## Computed change in volume per atom, density of states near the Fermi level and substitution energy of point defects in crystals that contain vanadium

The table below lists the change in volume per atom, density of states near the Fermi level and substitution energy of 11 point defects in crystals that contain vanadium. I calculated all values with PBE in VASP 6.6.1.

| crystal | crystal structure | defect | change in volume (%) | DOS within 0.4 eV of the Fermi level (states/eV per atom) | substitution energy (eV) |
|---|---|---|---|---|---|
| VO2 | P4_2/mnm | Bi-doped, cell of 24 atoms | 7.122 | 0.44 | 4.60 |
| VSiC2 | P3m1 | Ga-doped, cell of 36 atoms | 1.077 | 0.51 | 1.13 |
| Ti3V2Ge3 | P6_3/mcm | Fe-doped, cell of 32 atoms | -0.454 | 0.79 | 0.72 |
| TaVC2 | R-3m | W-doped, cell of 28 atoms | -0.499 | 0.45 | 1.49 |
| TiVSi4 | P2_1/m | Cr-doped, cell of 24 atoms | -0.235 | 0.48 | 0.81 |
| V2AlC | P6_3/mmc | Mo-doped, cell of 32 atoms | 0.810 | 0.57 | 0.58 |
| VMo3N4 | P-3m1 | Ti-doped, cell of 32 atoms | 0.568 | 0.43 | -1.01 |
| V2CN | P4/mmm | B-doped, cell of 32 atoms | 0.494 | 0.67 | 0.12 |
| TaVC | P3m1 | N-doped, cell of 27 atoms | -0.416 | 0.49 | -1.14 |
| VZn3 | Cu3Au type | In-doped, cell of 32 atoms | 1.743 | 0.52 | 0.44 |
| ZrV2 | cubic Laves | Cr-doped, cell of 24 atoms | -0.392 | 1.71 | -0.23 |

I find the largest change in volume per atom for Bi-doped VO2, 7.122 %, and the smallest for W-doped TaVC2, -0.499 %. If I sort the crystals by density of states near the Fermi level, the changes in volume per atom show no clear pattern along the list.

The defect energies assume that atoms are exchanged with the pure elements, and the defects carry no charge.